Formation energy and net spin moment per atom across a set of crystals that contain mercury

The table below lists the calculated formation energy and net spin moment per atom of 7 crystals that contain mercury, obtained with PBE+U in VASP 6.6.1. Note on the columns: the mean atomic mass is derived from the formula, not from the calculations.

| crystal | structure | formation energy (eV/atom) | mean atomic mass (u) | net moment per atom (μB) |
|---|---|---|---|---|
| VCoHgO4 | Cmcm | -1.50 | 53.5 | 0.6 |
| VHgF6 | P4_2/mcm | -2.50 | 45.7 | 0.1 |
| Mn4GaHgO7 | P6_3/mmc | -1.70 | 46.3 | 1.5 |
| Co5HgO8 | F-43m | -1.21 | 44.5 | 0.2 |
| InFeHg4O7 | P6_3/mmc | -0.96 | 83.5 | 0.4 |
| CoHg4O5 | C2/m | -0.66 | 94.1 | 0.3 |
| Gd5Cu2Hg | I4/mcm | -0.20 | 139.2 | 4.9 |

The highest formation energy in the table belongs to Gd5Cu2Hg (-0.20 eV/atom), and the lowest to VHgF6 (-2.50 eV/atom). Broadly, crystals with a higher mean atomic mass also tend to have a higher formation energy. Mn4GaHgO7 does not fit this tendency: its mean atomic mass is higher than that of Co5HgO8 (46.3 u against 44.5 u), yet its formation energy is lower (-1.70 eV/atom against -1.21 eV/atom).

Not all of these crystals need be possible to make, and calculations of this kind cannot settle the question. Some exist only on paper.